**Table of transverse speed of sound and longitudinal speed of sound for crystals of space group P2/m**

This table covers 10 crystals of space group P2/m. For each crystal it gives transverse speed of sound and longitudinal speed of sound. The values come from PET-OMat-S calculations run in UPET.

```
crystal      transverse speed of sound (km/s)  longitudinal speed of sound (km/s)
BaSrMg4Sb4                                2.4                               4.049
In6CoCu2Pd3                               2.1                               4.061
FeRuSb4                                   2.8                               4.737
Co3Ni4Pd                                  3.1                               5.653
Hf5TiN6                                   3.3                               5.915
HfTiNbWN4                                 3.2                               6.390
Al5Ni2CuRu2                               3.6                               6.458
CrMoC2S2                                  4.1                               6.942
Hf3Ti5N8                                  4.1                               7.135
NbV3O8                                    4.5                               8.166
```

The longitudinal speed of sound ranges from 4.049 km/s for BaSrMg4Sb4 to 8.166 km/s for NbV3O8. As a rule, the transverse speed of sound is higher in crystals whose longitudinal speed of sound is higher. The tendency does not hold for every pair. For In6CoCu2Pd3, the longitudinal speed of sound is higher than for BaSrMg4Sb4 (4.061 km/s and 4.049 km/s), but the transverse speed of sound is lower (2.1 km/s and 2.4 km/s). The results say nothing about whether every crystal can be made. Some of these crystals exist only on paper.